This entry gives work function, surface energy, mean nearest-neighbour distance and band gap for 11 films that contain oxygen. The values come from r2SCAN calculations in VASP.

| crystal | crystal structure | film | work function (eV) | surface energy (J/m²) | mean nearest-neighbour distance (Å) | band gap (eV) |
|---|---|---|---|---|---|---|
| Cd4HgO5(001) | I4/m | 4.7 Å | 5.11 | 0.7 | 2.347 | 0.00 |
| Ag2O(11-20) | CdI2 type | 4.6 Å | 5.20 | 1.1 | 2.250 | 0.00 |
| Ag2PdO2(010) | Immm | 6.8 Å | 4.95 | 0.9 | 2.137 | 0.00 |
| AgO(001) | P2_1/c | 8.1 Å | 6.07 | 0.9 | 2.057 | 0.00 |
| MgCd3O4(010) | Amm2 | 4.3 Å | 5.34 | 2.3 | 2.046 | 0.00 |
| Ag3O4(010) | P2_1/c | 4.6 Å | 6.46 | 1.1 | 2.002 | 0.00 |
| NbVCO(11-20) | R3m | 7.6 Å | 3.69 | 2.5 | 1.988 | 0.00 |
| TaWO4(010) | Cmmm | 3.5 Å | 5.17 | 1.6 | 1.969 | 0.00 |
| TaNb3O8(010) | Cmmm | 7.0 Å | 3.81 | 1.1 | 1.944 | 0.00 |
| MgZnO2(010) | Cmmm | 11.7 Å | 5.16 | 3.5 | 1.913 | 0.00 |
| CrO2(100) | P4_2/mnm | 4.4 Å | 6.31 | 1.2 | 1.801 | 0.00 |

A higher surface energy mostly goes with a smaller mean nearest-neighbour distance in this table. MgCd3O4(010) goes against this: its surface energy is higher than that of TaNb3O8(010) (2.3 J/m² against 1.1 J/m²), yet its mean nearest-neighbour distance is larger (2.046 Å against 1.944 Å). The highest surface energy is that of MgZnO2(010), at 3.5 J/m². The lowest surface energy is that of Cd4HgO5(001), at 0.7 J/m².